**Crystals that contain boron: net spin moments per atom**

The table below holds 13 crystals that contain boron. Its columns give the net spin moments per atom. The values come from calculations with MS2 in VASP. The geometries come from an earlier relaxation with PBEsol. The mean atomic mass is not a calculated result. It follows directly from the formula.

```
crystal    structure  net moment per atom (μB)  mean atomic mass (u)
Ti5NiPb2B       Amm2                       0.3                    80
FeMoB          P-62m                       0.4                    54
LuFe2B2C      I4/mmm                       0.5                    53
MnFe4B2P      I4/mcm                       1.1                    41
MnFe2CoB2         Cm                       0.9                    41
FeCoB2        Pmn2_1                       0.3                    34
FeNiB2        I4_1md                       0.3                    34
FeNiB2          P2/c                       0.1                    34
FeNiB2          Imma                       0.2                    34
FeNiB2         I-4m2                       0.3                    34
FeB             Pnma                       0.6                    33
MnB             Pnma                       0.9                    33
GdB12          Fm-3m                       0.5                    22
```

The range of the net spin moment per atom runs from 0.1 μB for FeNiB2 (P2/c) to 1.1 μB for MnFe4B2P. For these crystals, the net spin moment per atom and the mean atomic mass appear unrelated.